### Calculated effective electron mass and band gap of crystals that contain aluminium

We calculated the effective electron mass and band gap of 17 crystals that contain aluminium at the PBE+D3 level with CP2K 2026.2. The values are listed in the table below. Prior to these calculations, the geometries were optimised with PBE. Unlike the other columns, the mean atomic mass is obtained from the formula alone and not from the calculations.

```
crystal,mean atomic mass (u),electron mass (mₑ),band gap (eV)
AlInS3 (R-3),47.60,0.125,1.217
Al4AsP3 (R3m),34.47,0.335,1.388
AlBiO3 (R-3c),56.79,0.469,2.326
AlGa4In3P8 (Pm),56.13,0.090,0.972
AlGa2SbP2 (I-4m2),58.36,0.080,0.453
AlInO3 (Cc),37.96,0.384,2.180
AlGa2SbAs2 (Cm),73.01,0.029,0.315
AlInO3 (R3c),37.96,0.273,2.301
AlGaIn2Se6 (Cm),80.02,0.165,0.485
Al5As4P (R3m),46.56,0.387,1.557
AlGa3O6 (Cm),33.21,0.263,2.435
Al2Ga2Sb3As (C2),79.20,0.027,0.310
Ga3AlAs4 (P-43m),66.98,0.030,0.452
AlInBAs2P (C222_1),55.57,0.123,0.512
MgAl4SnO8 (F-43m),27.07,2.867,1.538
Al3GaO6 (R3),24.67,0.368,4.524
AlGaIn2S6 (Cm),51.87,0.166,1.058
```

The values of effective electron mass span the interval between 0.027 mₑ, for Al2Ga2Sb3As, and 2.867 mₑ, for MgAl4SnO8. On the whole, the effective electron mass tends to be larger where the band gap is larger. The trend does not hold for AlGa3O6 and MgAl4SnO8. The band gap is larger for AlGa3O6 (2.435 eV) than for MgAl4SnO8 (1.538 eV), but the effective electron mass of AlGa3O6, 0.263 mₑ, is smaller than the 2.867 mₑ of MgAl4SnO8.